For 10 crystals that contain tin, the maximum zone-centre phonon frequency without LO shift and minimum optical phonon frequency were calculated with PBEsol using the unnamed code, and the results are given below. Mean atomic masses were taken from the formulas and did not come from the calculations.

```
crystal    structure  max. phonon at Γ, no LO shift (cm⁻¹)  mean atomic mass (u)  min. optical phonon at Γ (cm⁻¹)
Si4SnC5        I-4m2                                876.27                 29.11                           138.99
Ge2SnN4          R3m                                841.40                 45.71                           122.75
CoSn2         I4/mcm                                230.52                 98.78                           104.17
CuAg2Sn        I-4m2                                166.94                 99.50                            89.70
AgAuSn2        P-3m1                                174.94                135.56                            68.86
AgAuSn           R3m                                148.28                141.18                            60.03
CdSnP2         I-42d                                339.37                 73.27                            56.20
Si2GeSnC2       P3m1                                789.01                 45.26                            49.33
InAu6Sn        P-6m2                                145.51                176.92                            38.26
Au2PdSn3       P-3m1                                187.40                142.75                            33.03
```

Si4SnC5 had the highest maximum zone-centre phonon frequency without LO shift in the table (876.27 cm⁻¹), and InAu6Sn had the lowest maximum zone-centre phonon frequency without LO shift (145.51 cm⁻¹). As a tendency, the mean atomic mass was lower for crystals with a higher maximum zone-centre phonon frequency without LO shift. One exception was Au2PdSn3: its maximum zone-centre phonon frequency without LO shift was higher than that of CuAg2Sn (187.40 cm⁻¹ against 166.94 cm⁻¹), yet its mean atomic mass was higher (142.75 u against 99.50 u). The 4 crystals that contain gold had a mean maximum zone-centre phonon frequency without LO shift of 164.03 cm⁻¹, the others one of 540.59 cm⁻¹.